### Calculated effective electron mass, mean nearest-neighbour distance and minimum direct gap for crystals that contain tin

For 11 crystals that contain tin, the table gives the effective electron mass, mean nearest-neighbour distance and minimum direct gap. These values come from calculations with r2SCAN, carried out in VASP. The mean atomic mass is not a calculated result. It follows directly from the formula.

```
crystal       structure  electron mass (mₑ)  mean nearest-neighbour distance (Å)  mean atomic mass (u)  minimum direct gap (eV)
Ge4SnTe2Se3        I4mm                0.18                               2.6799                 90.13                    0.513
Hf2SnO6           P-3m1                0.63                               2.1763                 63.52                    3.707
RbSn2N3O12          R-3                0.72                               1.5341                 30.94                    3.321
SiSn3O8             R-3                0.21                               1.9020                 42.68                    2.120
Si6Ge3Sn3N16         P1                0.34                               1.7676                 34.52                    3.171
GeSnO4             R-3m                0.33                               1.7683                 42.56                    2.814
GeSn2Te2Se         P3m1                0.27                               2.9089                107.37                    0.514
Cs4SnPb3Br12      Im-3m                0.21                               3.1888                111.54                    1.615
SiGeSn2O8         I-4m2                0.25                               1.7539                 38.84                    2.467
Sc2Sn2O7          Fd-3m                0.41                               2.0779                 39.94                    3.567
Mg3ZnSn2O8         R-3m                0.28                               2.0043                 35.98                    1.895
```

Of all the crystals listed, RbSn2N3O12 has the largest effective electron mass (0.72 mₑ) and Ge4SnTe2Se3 the smallest (0.18 mₑ). As a rule, though not a strict one, the crystals with a larger effective electron mass are also those with a larger minimum direct gap.

The tendency does not always hold. For GeSn2Te2Se the effective electron mass is 0.27 mₑ, for SiSn3O8 it is 0.21 mₑ. The minimum direct gap of GeSn2Te2Se is 0.514 eV, which is smaller than the 2.120 eV of SiSn3O8. Another case runs against the tendency. Mg3ZnSn2O8 has a larger effective electron mass than SiGeSn2O8, 0.28 mₑ compared with 0.25 mₑ, but its minimum direct gap of 1.895 eV is smaller than the 2.467 eV found for SiGeSn2O8. Among the crystals, 7 contain oxygen. Their mean effective electron mass is 0.40 mₑ, whereas that of the others is 0.25 mₑ.